## Aluminium vacancies and their outward shift of the neighbours, defect formation energy, density of states near the Fermi level and maximum shift of a host atom

The outward shift of the neighbours, defect formation energy, density of states near the Fermi level and maximum shift of a host atom given below for 11 aluminium vacancies were obtained from PBE calculations performed with GPAW.

```
crystal     crystal structure                                                                             defect  mean outward shift of neighbours (Å)  defect formation energy (eV)  DOS within 0.4 eV of the Fermi level (states/eV per atom)  max. shift of a host atom (Å)
Al10WMo                  P312                                         Al vacancy (site 3 of 5), cell of 35 atoms                                 -0.02                           1.9                                                      0.286                            0.1
AlFe                CsCl type                                                       Al vacancy, cell of 31 atoms                                 -0.21                           1.7                                                      0.912                            0.2
Zr2Al3In3               P-4m2                         Al vacancy (next to 4 Al, 4 In and 4 Zr), cell of 31 atoms                                 -0.03                           0.2                                                      0.432                            0.2
Ta3Al5                   Pmmm                                         Al vacancy (site 3 of 4), cell of 31 atoms                                 -0.03                           1.4                                                      0.497                            0.1
TaNbAl6                P4/mmm                               Al vacancy (next to 8 Al and 4 Nb), cell of 31 atoms                                 -0.03                           2.1                                                      0.304                            0.1
TiAl                   P4/mmm                                                       Al vacancy, cell of 31 atoms                                  0.00                           1.9                                                      0.935                            0.0
BaAl4                    Immm  Al vacancy (4-fold site), −3% biaxial strain in the (100) plane, cell of 24 atoms                                 -0.09                           0.7                                                      0.330                            0.2
AlInB2P4                  R3m                                                       Al vacancy, cell of 31 atoms                                 -0.27                           2.5                                                      0.209                            0.4
MgAl2                  I4/mmm                                                       Al vacancy, cell of 26 atoms                                 -0.03                           0.7                                                      0.433                            0.1
AlCu                     R-3m                                                       Al vacancy, cell of 31 atoms                                 -0.02                           1.1                                                      0.353                            0.1
TiNb3Al2C2               P3m1                               Al vacancy (next to 6 Al and 6 Nb), cell of 31 atoms                                 -0.01                           3.2                                                      0.452                            0.1
```

The outward shift of the neighbours ranges from -0.27 Å for the Al vacancy in AlInB2P4 to 0.00 Å for the Al vacancy in TiAl. The outward shift of the neighbours and the maximum shift of a host atom are inversely correlated in this set: a larger outward shift of the neighbours is mostly accompanied by a smaller maximum shift of a host atom.

The defect energies correspond to neutral defects, referenced to the pure elements for any atoms added or removed.